## Bulk modulus and Debye temperature of crystals of two elements

The bulk modulus and Debye temperature shown below were not measured but calculated, with PBE+D3(BJ) in GPAW, for 10 crystals of two elements.

```
crystal            bulk modulus (GPa)  elastic Debye temperature (K)
RbCl (rock salt)                   17                            172
CdSe (P3_221)                      26                            187
InTe (NiAs type)                   46                            197
SnS2 (I-42d)                       20                            198
SeS (C2)                           22                            214
InP (zinc blende)                  66                            292
ZnO (P4_2/mnm)                    126                            353
ZnO (wurtzite)                    137                            386
TiS2 (Fd-3m)                       56                            397
RuSe2 (Pa-3)                      153                            444
```

- The bulk modulus and the Debye temperature generally go up together here: where the bulk modulus is higher, the Debye temperature is usually higher too.
- Not every pair follows the trend, however. CdSe has a higher bulk modulus than SnS2, with 26 GPa compared with 20 GPa, but its Debye temperature of 187 K is lower than the 198 K of SnS2.
- Likewise, InTe and SeS do not follow the pattern. With 46 GPa, InTe has the higher bulk modulus, compared with 22 GPa for SeS, and yet the Debye temperature of InTe, which is 197 K, is lower than that of SeS, which is 214 K.
- The mean bulk modulus is 33 GPa for the 3 crystals that contain sulfur and 82 GPa for the crystals that remain.
- Of all the crystals listed, RuSe2 has the highest bulk modulus (153 GPa) and RbCl the lowest (17 GPa).